Using SIESTA 5.4.2 at the PBEsol+D3 level, we calculated the effective electron mass, volume per atom, density and formation energy of 19 crystals that contain arsenic. The values are listed below.

```
crystal           structure  electron mass (mₑ)  volume per atom (Å³)  density (g/cm³)  formation energy (eV/atom)
Al4AsP3               P-43m               0.287                21.054            2.719                     -0.5305
LiMgAs         half-Heusler               0.282                19.205            3.060                     -0.8005
Ca2AsCl                R-3m               0.419                24.994            3.164                     -1.8881
Al3SbAsP               P3m1               0.329                24.017            3.556                     -0.3176
Ca2AsBr                R-3m               0.405                26.474            3.685                     -1.8302
Al2SbAs                P3m1               0.104                25.981            4.005                     -0.2354
Al4Sb3As              I-42m               0.201                27.535            4.132                     -0.1861
Al3In2As3P2             R3m               0.356                23.867            4.156                     -0.3481
BaLi2MgAsPO8             P3               0.627                11.423            4.251                     -2.4592
AlIn4AsP4                Cm               0.074                24.800            4.587                     -0.2625
Al2In4SbAs3P2            P1               0.066                26.207            4.867                     -0.2533
Ga6SbAs2P3               Cm               0.063                22.222            4.875                     -0.3010
AlIn4SbAsP3              P1               0.055                26.286            4.901                     -0.2254
LiZnAs         half-Heusler               0.062                16.464            4.950                     -0.4763
Ga6Sb2AsP3               P1               0.056                23.090            4.972                     -0.2618
In3AsP2                Imm2               0.029                26.299            5.065                     -0.2023
AlIn4SbAs2P2             C2               0.040                26.855            5.069                     -0.2243
LiAsI4                 C2/m               0.363                31.548            5.171                     -1.0095
AlTlAsP                 R3m               0.032                24.737            5.660                     -0.1151
```

AlTlAsP has the highest formation energy in the table, at -0.1151 eV/atom, whereas the lowest formation energy belongs to BaLi2MgAsPO8, at -2.4592 eV/atom. There is a general tendency for the formation energy to fall as the effective electron mass rises: a larger effective electron mass mostly goes with a lower formation energy. Al4Sb3As and Ga6Sb2AsP3 go against this tendency. The effective electron mass is larger for Al4Sb3As (0.201 mₑ) than for Ga6Sb2AsP3 (0.056 mₑ), whereas the formation energy of Al4Sb3As, -0.1861 eV/atom, is higher than that of Ga6Sb2AsP3, -0.2618 eV/atom. Al2SbAs likewise does not follow the trend when set against LiZnAs. Its effective electron mass is larger (0.104 mₑ versus 0.062 mₑ), whereas its formation energy is higher (-0.2354 eV/atom versus -0.4763 eV/atom).